Progress table: density and mean nearest-neighbour distance of crystals that contain titanium

The table below lists the density and mean nearest-neighbour distance I have calculated so far for 13 crystals that contain titanium, using PET-OMAD-S in UPET. Unlike the other columns, the mean atomic mass needs no calculation beyond the formula.

```
crystal             mean atomic mass (u)  density (g/cm³)  mean nearest-neighbour distance (Å)
TiCuIrW (P4mm)                    121.87             14.2                                 2.60
TiTa2Ru3 (P4/mmm)                 118.83             13.2                                 2.68
TiTa (WC type)                    114.41             10.9                                 2.90
TiNi2Sn (Heusler)                  70.99              8.6                                 2.61
Ba2ZrTiS6 (P-3m1)                  60.61              4.3                                 2.62
Zr2HfTiN4 (P2/m)                   58.10              8.7                                 2.20
HfTiSn2O6 (Fm-3m)                  55.98              7.3                                 2.13
Ti3Ga (Cu3Au type)                 53.33              5.7                                 2.81
YTiN2 (P4/mmm)                     41.20              5.8                                 2.26
Ti2C (CdI2 type)                   35.91              4.6                                 2.09
Ti4MoN5 (C2/m)                     35.75              6.3                                 2.08
ZrTiO4 (P2_12_12)                  33.85              5.0                                 1.95
TiPO4 (Cmcm)                       23.81              3.7                                 1.62
```

As far as I can see, the mean atomic mass tends to follow the mean nearest-neighbour distance: where the mean nearest-neighbour distance is larger, the mean atomic mass is usually higher too. The trend fails for Ti3Ga and TiCuIrW. Ti3Ga leads in mean nearest-neighbour distance, 2.81 Å to 2.60 Å, and yet its mean atomic mass of 53.33 u is lower than the 121.87 u of TiCuIrW. I see a further case with YTiN2 and HfTiSn2O6: YTiN2 has the larger mean nearest-neighbour distance (2.26 Å, compared with 2.13 Å for HfTiSn2O6), but its mean atomic mass is lower, at 41.20 u against 55.98 u. Although TiCuIrW (2.60 Å) and TiNi2Sn (2.61 Å) are nearly equal in mean nearest-neighbour distance, they differ clearly in mean atomic mass, with 121.87 u and 70.99 u respectively. The mean nearest-neighbour distance ranges from 1.62 Å for TiPO4 to 2.90 Å for TiTa.